This section reports the elastic constant C33 and estimated Vickers hardness of 11 crystals that contain aluminium. The values were computed at the PET-OMat-S level using UPET.

| crystal | structure | C33 (GPa) | estimated Vickers hardness (GPa) |
|---|---|---|---|
| Al2Ga2SbAs3 | R3m | 121.3 | 5.30 |
| AlGa3SbAs3 | P3m1 | 119.8 | 4.81 |
| AlGaInN3 | P6_3mc | 323.0 | 13.02 |
| AlGaSbAs | P3m1 | 113.3 | 4.81 |
| Al2B3As5 | R3m | 221.8 | 8.60 |
| Al2GaBN4 | I-42m | 336.1 | 21.95 |
| Al3GaSb2As2 | P-4m2 | 83.3 | 4.95 |
| AlGeP | P3m1 | 152.0 | 6.98 |
| Al2Ga3InP6 | P-4m2 | 116.4 | 6.79 |
| AlInP2 | P-4m2 | 102.2 | 5.67 |
| Al2InAsN2 | I-4m2 | 163.1 | 7.50 |

Crystals with a higher elastic constant C33 tend to have a higher estimated Vickers hardness as well. AlGa3SbAs3 and AlInP2 run against this tendency. AlGa3SbAs3 has the higher elastic constant C33 (119.8 GPa against 102.2 GPa), yet its estimated Vickers hardness is lower (4.81 GPa against 5.67 GPa). The tendency is broken once more by Al2Ga2SbAs3 in comparison with Al2Ga3InP6. Of the two, Al2Ga2SbAs3 shows the higher elastic constant C33, 121.3 GPa as opposed to 116.4 GPa. Its estimated Vickers hardness of 5.30 GPa is lower than that of Al2Ga3InP6, which is 6.79 GPa. The elastic constant C33 ranges from 83.3 GPa for Al3GaSb2As2 to 336.1 GPa for Al2GaBN4. Whether each of these crystals can actually be made is not shown by such calculations. Some are known only on paper.